## A table of mean nearest-neighbour distance, maximum zone-centre phonon frequency without LO shift, density and minimum optical phonon frequency for crystals of space group P-4m2 that contain oxygen

In this example we look at 9 crystals of space group P-4m2 that contain oxygen. For each of them the table gives the mean nearest-neighbour distance, maximum zone-centre phonon frequency without LO shift, density and minimum optical phonon frequency, all calculated with MACE-MPA-0+D3(BJ) using MACE.

```
crystal        mean nearest-neighbour distance (Å)  max. phonon at Γ, no LO shift (cm⁻¹)  density (g/cm³)  min. optical phonon at Γ (cm⁻¹)
CaZnO2                                       2.083                                 475.5             4.38                           171.73
Hf4Ti2SiGeO16                                1.812                                 967.0             6.86                            65.93
NbGaO4                                       1.940                                 673.2             5.99                            63.39
NbAlO4                                       1.910                                 707.0             5.08                           −49.80
ZrGeO4                                       1.956                                 683.1             5.83                           −88.90
ScNbO4                                       2.032                                 632.1             5.25                          −115.77
YTaO4                                        2.138                                 672.4             8.08                          −124.80
LaTaO4                                       2.186                                 668.0             8.60                          −143.39
HfVO4                                        1.990                                 650.0             7.90                          −161.61
```

Reading down the column, we find that the density is highest for LaTaO4, at 8.60 g/cm³, and lowest for CaZnO2, at 4.38 g/cm³. In most cases, the crystal with the higher density of a pair is also the one whose minimum optical phonon frequency is lower, so one property tends to fall as the other rises. We should not expect the rule to hold for every pair. For Hf4Ti2SiGeO16 and ScNbO4, the density values are 6.86 g/cm³ and 5.25 g/cm³, so Hf4Ti2SiGeO16 has the higher one, but the minimum optical phonon frequency values are 65.93 cm⁻¹ and −115.77 cm⁻¹, and the minimum optical phonon frequency of Hf4Ti2SiGeO16 is higher.

In this table a negative phonon frequency should be read as an imaginary one. When a structure has an imaginary frequency, it is not stable in this form.